We calculated the minimum optical phonon frequency, maximum zone-centre phonon frequency without LO shift, formation energy and volume per atom of 12 crystals of space group Pmmm. The calculations used PET-OMat-S and were run in UPET 0.3.1.

| crystal | min. optical phonon at Γ (cm⁻¹) | max. phonon at Γ, no LO shift (cm⁻¹) | formation energy (eV/atom) | volume per atom (Å³) |
|---|---|---|---|---|
| AgSbS2 | 28.2 | 254 | -0.025 | 25.204 |
| TiTaGe2 | 93.2 | 223 | -0.189 | 16.471 |
| HfTiTa2Si4 | -37.8 | 382 | -0.349 | 16.024 |
| Ta2ZnSi | 24.7 | 307 | -0.092 | 15.857 |
| Ta3VSi4 | -84.0 | 401 | -0.222 | 15.323 |
| GaInNi4Sn2 | 41.5 | 210 | -0.113 | 15.206 |
| Al2GaInNi4 | 87.1 | 339 | -0.414 | 13.008 |
| Al4NiCu2Ru | 107.6 | 399 | -0.473 | 13.001 |
| CoNi8Ru3 | 100.2 | 245 | 0.152 | 11.667 |
| ZrTa3C4 | 80.7 | 655 | -0.731 | 11.616 |
| HfAlB4 | 134.2 | 941 | -0.446 | 9.286 |
| Zr2MnMoB8 | 138.8 | 808 | -0.614 | 9.267 |

The largest volume per atom belongs to AgSbS2, at 25.204 Å³. The smallest belongs to Zr2MnMoB8, at 9.267 Å³. In general, a larger volume per atom goes with a lower minimum optical phonon frequency. AgSbS2 and Ta3VSi4 go against this. AgSbS2 has a larger volume per atom (25.204 Å³ against 15.323 Å³), yet its minimum optical phonon frequency is higher (28.2 cm⁻¹ against -84.0 cm⁻¹). TiTaGe2 and GaInNi4Sn2 form one more exception. The volume per atom is larger for TiTaGe2 (16.471 Å³) than for GaInNi4Sn2 (15.206 Å³). The minimum optical phonon frequency, however, is higher for TiTaGe2. It is 93.2 cm⁻¹, compared with 41.5 cm⁻¹ for GaInNi4Sn2. Compare Ta3VSi4 (volume per atom 15.323 Å³, minimum optical phonon frequency -84.0 cm⁻¹) with GaInNi4Sn2 (volume per atom 15.206 Å³, minimum optical phonon frequency 41.5 cm⁻¹). The volumes per atom nearly match, the minimum optical phonon frequencies do not. The phonon table lists imaginary frequencies as negative numbers. Such a frequency shows that the structure is not stable in this form.